Listed are 10 crystals of space group P-1 that contain oxygen and their band gap, maximum atomic spin moment and mean nearest-neighbour distance. The calculations used PBEsol and were carried out in the unnamed code. With PBEsol, calculated band gaps tend to come out smaller than measured values.

| crystal | band gap (eV) | max. spin moment of an atom (μB) | mean nearest-neighbour distance (Å) |
|---|---|---|---|
| NiP2O6 | 0.80 | 1.6 | 1.568 |
| V2CuO6 | 0.53 | 0.6 | 1.731 |
| Nb2NiO6 | 0.86 | 1.5 | 1.842 |
| Ta2NiO6 | 0.91 | 1.5 | 1.848 |
| MgMnW2O8 | 0.99 | 4.1 | 1.881 |
| Nb2Cu3O8 | 0.00 | 0.5 | 1.900 |
| TiV2MoO8 | 0.00 | 1.0 | 1.935 |
| Hf2TiVO8 | 0.00 | 0.7 | 1.950 |
| TiVMo2O8 | 0.00 | 0.5 | 1.951 |
| Mn3OF5 | 0.00 | 4.1 | 2.001 |

The mean band gap is 0.86 eV for the 3 crystals that contain nickel and 0.22 eV for all others. There is a broad trend in the table. A larger band gap tends to go with a smaller mean nearest-neighbour distance, though not in every case. MgMnW2O8 and NiP2O6 go against this. Although MgMnW2O8 has the larger band gap of the two (0.99 eV and 0.80 eV), its mean nearest-neighbour distance of 1.881 Å is larger than the 1.568 Å of NiP2O6.